### Mean nearest-neighbour distance and surface energy of selected films that contain strontium

We report the mean nearest-neighbour distance and surface energy of 7 films that contain strontium. All values were obtained from PET-OMat-S calculations performed with UPET.

```json
[
  {"crystal": "SrBr2(100)", "crystal structure": "Pnma", "film": "17.3 Å", "mean nearest-neighbour distance (Å)": 3.1061, "surface energy (J/m²)": 0.095},
  {"crystal": "SrCa(110)", "crystal structure": "P4/mmm", "film": "11.5 Å", "mean nearest-neighbour distance (Å)": 3.9938, "surface energy (J/m²)": 0.334},
  {"crystal": "Sr4In2PN(010)", "crystal structure": "Amm2", "film": "9.8 Å", "mean nearest-neighbour distance (Å)": 2.7618, "surface energy (J/m²)": 0.487},
  {"crystal": "SrCaSi(001)", "crystal structure": "Pnma", "film": "18.0 Å", "mean nearest-neighbour distance (Å)": 3.0707, "surface energy (J/m²)": 0.551},
  {"crystal": "SrAg2As2(100)", "crystal structure": "P4/nmm", "film": "11.0 Å", "mean nearest-neighbour distance (Å)": 2.7354, "surface energy (J/m²)": 0.572},
  {"crystal": "SrGe2(11-20)", "crystal structure": "CdI2 type", "film": "10.3 Å", "mean nearest-neighbour distance (Å)": 2.7878, "surface energy (J/m²)": 0.639},
  {"crystal": "SrCuSb(11-20)", "crystal structure": "P6_3/mmc", "film": "4.5 Å", "mean nearest-neighbour distance (Å)": 2.6895, "surface energy (J/m²)": 0.663}
]
```

The largest mean nearest-neighbour distance in the table, 3.9938 Å, belongs to SrCa(110), and the smallest, 2.6895 Å, to SrCuSb(11-20). The data indicate an inverse tendency: where the surface energy is higher, the mean nearest-neighbour distance is mostly smaller. One departure from the trend concerns SrCa(110) and SrBr2(100): the surface energy of SrCa(110) is higher (0.334 J/m² versus 0.095 J/m²), yet its mean nearest-neighbour distance (3.9938 Å) is larger than that of SrBr2(100) (3.1061 Å).